The mean nearest-neighbour distance and surface energy below were calculated for 8 films with (10-10) faces with PET-MAD-S 1.6, using UPET.

| crystal | crystal structure | film | mean nearest-neighbour distance (Å) | surface energy (J/m²) |
|---|---|---|---|---|
| BaMg2(10-10) | P6_3/mmc | 5.7 Å | 3.269 | 0.469 |
| La2Sn(10-10) | P6_3/mmc | 19.7 Å | 3.227 | 0.969 |
| Mg2Pb(10-10) | CdI2 type | 14.7 Å | 3.067 | 0.484 |
| ZrTi(10-10) | P-3m1 | 5.3 Å | 2.776 | 1.787 |
| Al6CuPt2(10-10) | P-3m1 | 14.3 Å | 2.479 | 1.679 |
| HfTa2C3(10-10) | P-3m1 | 11.0 Å | 2.117 | 4.032 |
| Ta2WN3(10-10) | P-62m | 4.5 Å | 1.975 | 3.066 |
| Ga2InN3(10-10) | P-3m1 | 8.0 Å | 1.946 | 2.225 |

Surface energy ranges from 0.469 J/m² for BaMg2(10-10) to 4.032 J/m² for HfTa2C3(10-10). Crystals with a larger mean nearest-neighbour distance mostly have a lower surface energy. Compare HfTa2C3(10-10) with Ga2InN3(10-10). With 2.117 Å, HfTa2C3(10-10) has the larger mean nearest-neighbour distance (against 1.946 Å), yet its surface energy of 4.032 J/m² is higher than the 2.225 J/m² of Ga2InN3(10-10).